Crystals that contain vanadium: calculated degree of spin polarisation near the Fermi level, maximum atomic spin moment and density of states near the Fermi level

Table 1 gives calculated values of degree of spin polarisation near the Fermi level, maximum atomic spin moment and density of states near the Fermi level for 12 crystals that contain vanadium. The calculations used r2SCAN+rVV10 and were run in VASP. Before these calculations, all structures had been relaxed with rev-vdW-DF2. The mean atomic mass is included for reference. It is obtained from the formula rather than computed.

```
crystal,structure,mean atomic mass (u),degree of spin polarisation (%),max. spin moment of an atom (μB),DOS within 0.2 eV of the Fermi level (states/eV per atom)
VWSe2S2,P3m1,76,55,1.0,0.1
NbVSe4,P-6m2,77,13,1.2,0.5
VSnSe2S2,Pm,65,66,1.2,0.4
ZrTiVS6,P3m1,42,82,1.3,0.2
VCoTe4,P-6m2,103,36,1.4,0.5
VPbAsN,P3m1,87,25,1.4,0.4
TiVPtSe6,P3m1,85,52,1.5,0.4
VPtSe4,P-3m1,94,74,1.6,0.4
VPtTe2Se2,P2/m,110,30,1.8,0.5
VPtTe4,P2/m,126,23,1.9,0.4
VGe2SbSe5,P3m1,79,91,2.2,0.3
VGe2SbTe5,P3m1,106,85,2.3,0.4
```

In most cases, a larger maximum atomic spin moment goes with a higher mean atomic mass. The trend does not hold for VGe2SbSe5 relative to VCoTe4. The maximum atomic spin moment is larger for VGe2SbSe5 (2.2 μB) than for VCoTe4 (1.4 μB). The mean atomic mass of VGe2SbSe5 (79 u) is nonetheless lower than that of VCoTe4 (103 u). A mean maximum atomic spin moment of 1.2 μB is found for the 3 crystals that contain sulfur. The other crystals give a mean of 1.7 μB. Whether every crystal listed here can be synthesised is not settled by such calculations. Some are known only from theory.